### Point defects in crystals that contain sulfur compared by gap between filled and empty levels and maximum shift of a host atom

Here you will find 14 point defects in crystals that contain sulfur, each with its gap between filled and empty levels and maximum shift of a host atom as calculated in CP2K 2026.2 at the PBE level.

```
crystal     crystal structure                                                                  defect  gap between filled and empty levels (eV)  max. shift of a host atom (Å)
PtSnSeS3                 Ima2              Se-on-S antisite (next to 2 Pt and 1 Sn), cell of 24 atoms                                      0.51                           0.04
W2MoS6                      –                               S-on-Mo antisite, sheet, cell of 36 atoms                                      0.57                           0.10
WS2                         –                                S-on-W antisite, sheet, cell of 36 atoms                                      0.53                           0.11
ZnCo2S4                spinel                                            Co vacancy, cell of 27 atoms                                      0.00                           0.15
PtS                  P4_2/mmc  Pt vacancy, −0.75% biaxial strain in the (001) plane, cell of 31 atoms                                      0.00                           0.17
Pb4TeSeS2                P2/m               Pb vacancy (next to 3 S, 1 Se and 2 Te), cell of 31 atoms                                      0.00                           0.18
ZnCd2Se2S                Imm2                                            Zn vacancy, cell of 29 atoms                                      0.00                           0.18
PbS                 rock salt                                      S-on-Pb antisite, cell of 32 atoms                                      0.02                           0.34
TiSeS                       –                                     Se vacancy, sheet, cell of 35 atoms                                      0.00                           0.34
ZrSO                   P4/nmm                                        O interstitial, cell of 25 atoms                                      1.13                           0.51
Hf2Sn2SeS7                 Cm                               S vacancy (site 3 of 5), cell of 23 atoms                                      0.39                           0.53
KInP2S7                    C2                               S vacancy (site 4 of 4), cell of 32 atoms                                      1.95                           0.54
SnPbSeS                  Pmm2                                             S vacancy, cell of 31 atoms                                      0.00                           0.58
ZnHg2SeS2                P3m1                                            Se vacancy, cell of 23 atoms                                      0.48                           0.61
```

Sorting the crystals by maximum shift of a host atom does not bring any clear order into the gap between filled and empty levels. Take the S vacancy in Hf2Sn2SeS7 and the S vacancy in KInP2S7: their maximum shift of a host atom hardly differs (0.53 Å versus 0.54 Å), yet their gap between filled and empty levels is 0.39 eV and 1.95 eV. Averaged over the 3 crystals that contain lead, the gap between filled and empty levels is 0.01 eV. For the rest it is 0.51 eV.